The table below lists the Debye temperature and maximum zone-centre phonon frequency without LO shift of 20 crystals that contain aluminium. All values were calculated with r2SCAN in the unnamed code.

| crystal | structure | elastic Debye temperature (K) | max. phonon at Γ, no LO shift (cm⁻¹) |
|---|---|---|---|
| AlIn | R-3m | 116 | 204 |
| AlCuAg2 | P3m1 | 280 | 300 |
| TiAlIrW | F-43m | 350 | 320 |
| Ti3Al2W3 | R32 | 357 | 341 |
| TiTaAlMo | P4mm | 392 | 315 |
| TaAlNiIr | P4mm | 398 | 345 |
| AlCu2Ru | P-3m1 | 425 | 323 |
| Al2CuIr | P4/mmm | 428 | 403 |
| TaAlCoNi | P4mm | 438 | 345 |
| AlNiRh | P3m1 | 468 | 392 |
| Al3AsP2 | Imm2 | 499 | 436 |
| NbAlWC | P-6m2 | 510 | 651 |
| Al5CuRuW | P4/mmm | 533 | 395 |
| Al2RhRu | P4/mmm | 549 | 353 |
| TiAl6W | P4/mmm | 589 | 383 |
| Al2InCuO4 | P-6m2 | 609 | 822 |
| Al3BiO6 | R3 | 610 | 755 |
| ScAl3 | Cu3Au type | 643 | 345 |
| YAlN2 | P4/mmm | 770 | 628 |
| Sc3AlN4 | P4/mmm | 949 | 774 |

Of the crystals listed, Sc3AlN4 has the highest Debye temperature, at 949 K, and AlIn has the lowest Debye temperature, at 116 K. As a rule, crystals with a higher Debye temperature also have a higher maximum zone-centre phonon frequency without LO shift, though the tendency is not strict. ScAl3 and Al3AsP2 show an exception. The Debye temperature is higher for ScAl3 (643 K, against 499 K for Al3AsP2), yet the maximum zone-centre phonon frequency without LO shift of ScAl3 is lower: 345 cm⁻¹ against 436 cm⁻¹.